Below, volume per atom and elastic constant C13 for 12 crystals that contain aluminium. All of it was calculated in UPET 0.3.1 at the PET-OMat-S level. Calculations like these do not tell us whether all of these crystals can actually be made. Some of them exist only on paper.

| crystal | structure | volume per atom (Å³) | C13 (GPa) |
|---|---|---|---|
| ScAlBi2 | R3m | 36.0 | 27.98 |
| Al5Sb3As2 | R3m | 27.5 | 28.74 |
| Ca2NbAlS6 | R3 | 23.8 | 19.58 |
| AlIn2SbN2 | P3m1 | 18.9 | 19.97 |
| Y2AlCo2As | P4mm | 18.6 | 60.44 |
| ZrAl3 | I4/mmm | 17.5 | 56.00 |
| Mn2AlAs3 | P-6m2 | 17.0 | 61.99 |
| Al2CoCu2 | R3m | 13.0 | 77.30 |
| Al4Ni3Rh | P4/mmm | 12.5 | 139.95 |
| Nb3Al4C6 | R-3m | 11.5 | 112.46 |
| AlFe6PN2 | I-42m | 10.2 | 95.62 |
| ScAl2GaN4 | R-3m | 9.5 | 79.04 |

The volume per atom spans from ScAl2GaN4, at 9.5 Å³, to ScAlBi2, at 36.0 Å³. A higher elastic constant C13 usually comes with a smaller volume per atom here, with some exceptions. The trend fails for Al4Ni3Rh and ScAl2GaN4. Al4Ni3Rh leads in elastic constant C13, 139.95 GPa to 79.04 GPa, and yet its volume per atom of 12.5 Å³ is larger than the 9.5 Å³ of ScAl2GaN4. The 3 crystals that contain nitrogen have a mean volume per atom of 12.9 Å³. For the others it is 19.7 Å³.